This table gathers formation energy and maximum zone-centre phonon frequency without LO shift for 11 crystals that contain silicon. All of them came from PET-OMAD-S calculations run in UPET.

```json
[
  {"crystal": "ZnSiN2", "structure": "P3m1", "formation energy (eV/atom)": -0.6225, "max. phonon at Γ, no LO shift (cm⁻¹)": 1004},
  {"crystal": "TaPt2Si", "structure": "Pmc2_1", "formation energy (eV/atom)": -0.6518, "max. phonon at Γ, no LO shift (cm⁻¹)": 344},
  {"crystal": "ZrHfRe2Si2", "structure": "Amm2", "formation energy (eV/atom)": -0.8143, "max. phonon at Γ, no LO shift (cm⁻¹)": 464},
  {"crystal": "ZrTiSi2", "structure": "P2_1/m", "formation energy (eV/atom)": -0.9150, "max. phonon at Γ, no LO shift (cm⁻¹)": 421},
  {"crystal": "PdWSi", "structure": "Cm", "formation energy (eV/atom)": -0.1903, "max. phonon at Γ, no LO shift (cm⁻¹)": 416},
  {"crystal": "Lu2Sc2Si3", "structure": "P-6m2", "formation energy (eV/atom)": -0.3359, "max. phonon at Γ, no LO shift (cm⁻¹)": 362},
  {"crystal": "ZnSiAsP", "structure": "P3m1", "formation energy (eV/atom)": -0.1663, "max. phonon at Γ, no LO shift (cm⁻¹)": 510},
  {"crystal": "NbPt2Si3", "structure": "Pmc2_1", "formation energy (eV/atom)": -0.7289, "max. phonon at Γ, no LO shift (cm⁻¹)": 419},
  {"crystal": "TaW3Si8", "structure": "C2/m", "formation energy (eV/atom)": -0.4525, "max. phonon at Γ, no LO shift (cm⁻¹)": 408},
  {"crystal": "SiPbAs2", "structure": "I-42d", "formation energy (eV/atom)": 0.0653, "max. phonon at Γ, no LO shift (cm⁻¹)": 392},
  {"crystal": "VW4Si10", "structure": "I4/mmm", "formation energy (eV/atom)": -0.4641, "max. phonon at Γ, no LO shift (cm⁻¹)": 424}
]
```

The formation energy ranged from -0.9150 eV/atom for ZrTiSi2 to 0.0653 eV/atom for SiPbAs2. Knowing the maximum zone-centre phonon frequency without LO shift of a crystal here said little about its formation energy. Similar maximum zone-centre phonon frequencies without LO shift did not mean similar formation energies: ZrTiSi2 and PdWSi had 421 cm⁻¹ and 416 cm⁻¹, but -0.9150 eV/atom and -0.1903 eV/atom.